### Table of distance to the site's neighbours and gap between filled and empty levels: point defects in crystals that contain chlorine

I used VASP 6.6.1 with r2SCAN to calculate the distance to the site's neighbours and gap between filled and empty levels of the 21 point defects in crystals that contain chlorine in this table.

```
crystal     crystal structure                            defect  mean distance to neighbours (Å)  gap between filled and empty levels (eV)
LaTeCl                   Pnma                            25% Br                             3.58                                     0.000
Rb2ZnNiCl6              P-3m1         K-doped, cell of 30 atoms                             3.56                                     2.454
PbCl2                    Pnma                          12.5% Sb                             3.14                                     1.244
YCl                         –  I-doped, sheet, cell of 36 atoms                             3.14                                     0.000
InCl                     Cmcm        Te-doped, cell of 24 atoms                             3.07                                     0.000
BaCl2                fluorite        Ca-doped, cell of 24 atoms                             3.01                                     5.609
KCl                 rock salt                           6.25% O                             2.97                                     0.000
CaCl2                    Pnnm                          12.5% Sb                             2.90                                     1.483
Cu4BrCl3                 P3m1                            25% Mg                             2.80                                     0.000
Na4AgCl5                 Immm        Se-doped, cell of 30 atoms                             2.78                                     0.402
Hg3S2Cl2                I2_13                            25% Se                             2.78                                     0.000
Ca2Br3Cl                   Pm        Ag-doped, cell of 24 atoms                             2.75                                     0.226
InCl3                       –  Y-doped, sheet, cell of 32 atoms                             2.65                                     4.596
CsKScAgCl6              F-43m        Mg-doped, cell of 40 atoms                             2.54                                     0.000
Rb2PbCl6                Fm-3m        Zr-doped, cell of 36 atoms                             2.47                                     1.808
CuCl              zinc blende        Br-doped, cell of 32 atoms                             2.45                                     0.957
CsNiCl3              P6_3/mmc                          16.7% Cu                             2.44                                     0.792
Rb2SnCl6                Fm-3m        Al-doped, cell of 36 atoms                             2.31                                     0.000
YBi2ClO4               P4/mmm                          12.5% Cd                             2.28                                     0.000
Na3ClO                  Pm-3m        Li-doped, cell of 40 atoms                             1.92                                     2.750
CsClO3                 P2_1/m                            25% Se                             1.67                                     1.262
```

There is no clear tendency linking distance to the site's neighbours and gap between filled and empty levels among these entries. The distance to the site's neighbours is almost equal for Te-doped InCl and Ca-doped BaCl2, 3.07 Å against 3.01 Å, yet the gap between filled and empty levels differs clearly, 0.000 eV against 5.609 eV.